For 9 crystals that contain scandium, the electron–phonon coupling constant, phonon-limited resistivity at 300 K and electron mean free path at 300 K were computed with PBEsol in the unnamed plane-wave code. The table shows them.

```
crystal,electron–phonon coupling λ,resistivity from phonons at 300 K (μΩ cm),electron mean free path at 300 K (nm)
MgScAg2 (Heusler),0.3,14,7.54
ScSi2 (Cmcm),0.4,15,8.99
ScP (P6_3/mmc),0.1,19,21.67
Sc3AlN (Pm-3m),0.2,20,9.93
ScHf5 (P-62m),0.4,38,5.54
Sc2C (R-3m),0.2,39,5.31
Sc6Ga2O (Fm-3m),0.4,59,3.36
Mg2Sc6O (Fm-3m),0.4,65,3.34
Sc3InB (Pm-3m),0.7,107,2.20
```

Crystals with a higher phonon-limited resistivity at 300 K mostly have a shorter electron mean free path at 300 K, though not without exceptions. Compare ScP with MgScAg2: phonon-limited resistivity at 300 K 19 μΩ cm against 14 μΩ cm, electron mean free path at 300 K 21.67 nm against 7.54 nm. The phonon-limited resistivity at 300 K of ScP is higher, and still its electron mean free path at 300 K is longer. The phonon-limited resistivity at 300 K ranges from 14 μΩ cm for MgScAg2 to 107 μΩ cm for Sc3InB.